### Calculated band gap, effective electron mass and effective hole mass, crystals that contain antimony

For 9 crystals that contain antimony I ran r2SCAN calculations in VASP. The table gives the resulting band gap, effective electron mass and effective hole mass. Structural relaxation was done separately, with PBE.

| crystal | structure | band gap (eV) | electron mass (mₑ) | hole mass (mₑ) |
|---|---|---|---|---|
| Al2GaIn2Sb5 | Cm | 0.5 | 0.038 | 0.1 |
| Al2GaSb2As | P3m1 | 0.5 | 0.070 | 0.1 |
| Al6GaSb7 | R3m | 0.9 | 0.094 | 0.2 |
| Al3Sb2As | P3m1 | 0.7 | 0.123 | 0.2 |
| LaBeSbO | P4/nmm | 0.7 | 0.334 | 0.3 |
| K8Ag2Au2BiSb3 | Cm | 1.3 | 0.387 | 1.3 |
| TaBi2SbO8 | Immm | 0.6 | 0.393 | 1.5 |
| Ti2AgSbO6 | R3 | 2.5 | 1.400 | 1.5 |
| TaSbO5 | Pm | 1.5 | 0.473 | 2.1 |

Crystals with a larger effective hole mass mostly have a larger effective electron mass too. TaSbO5 and Ti2AgSbO6 go against this. TaSbO5 has the larger effective hole mass (2.1 mₑ against 1.5 mₑ), yet its effective electron mass is smaller: 0.473 mₑ against 1.400 mₑ. Averaged over the 4 crystals that contain aluminium, the effective electron mass is 0.081 mₑ. For the others it is 0.597 mₑ.